**Point defects in crystals that contain fluorine, calculated gap between filled and empty levels and distance to the site's neighbours**

This table covers 17 point defects in crystals that contain fluorine. Listed are gap between filled and empty levels and distance to the site's neighbours, calculated at the PBEsol level with the unnamed code.

| crystal | crystal structure | defect | gap between filled and empty levels (eV) | mean distance to neighbours (Å) |
|---|---|---|---|---|
| CaF2 | fluorite | Hf-doped, cell of 24 atoms | 0.000 | 2.309 |
| CsAs4F13 | I-4 | S-doped, cell of 36 atoms | 0.661 | 2.254 |
| RbKAs2F12 | P-1 | Si-doped, cell of 32 atoms | 0.101 | 1.692 |
| LuYO2F2 | R3m | S-doped, cell of 24 atoms | 0.000 | 2.867 |
| K2NaAlF6 | Fm-3m | Hg-doped, cell of 40 atoms | 0.000 | 2.144 |
| CrF2 | P2_1/c | 6.25% O, −1.2% biaxial strain in the (100) plane | 0.131 | 1.932 |
| BaAgSeF | P4/nmm | Sr-doped, cell of 32 atoms | 1.230 | 2.462 |
| CsKAs2F12 | P-1 | 25% Si | 0.084 | 1.692 |
| PaNa3F8 | I4/mmm | 12.5% O | 0.277 | 2.448 |
| KHF2 | I4/mcm | O-doped, cell of 32 atoms | 0.605 | 1.076 |
| MgInAg2F7 | Imma | Tl-doped, cell of 44 atoms | 0.859 | 2.185 |
| Ag3SO4F | P-43m | Na-doped, cell of 36 atoms | 0.704 | 2.392 |
| BaMgF4 | Cmc2_1 | Cu-doped, cell of 24 atoms | 0.625 | 2.035 |
| CdF2 | I4/mmm | 6.25% O, −1.2% biaxial strain in the (001) plane | 0.000 | 2.294 |
| NiF2 | rutile | O-doped, −0.8% biaxial strain in the (001) plane, cell of 24 atoms | 0.154 | 1.853 |
| RbBF4 | Cmcm | Zn-doped, cell of 36 atoms | 0.619 | 1.811 |
| NaLiCr2F8 | Immm | Pb-doped, cell of 36 atoms | 0.000 | 2.366 |

- The data show no consistent pattern between gap between filled and empty levels and distance to the site's neighbours.
- Values of distance to the site's neighbours range from 1.076 Å for O-doped KHF2 to 2.867 Å for S-doped LuYO2F2.
- Mean distance to the site's neighbours is 1.651 Å for the 4 crystals that contain potassium and 2.247 Å for the rest.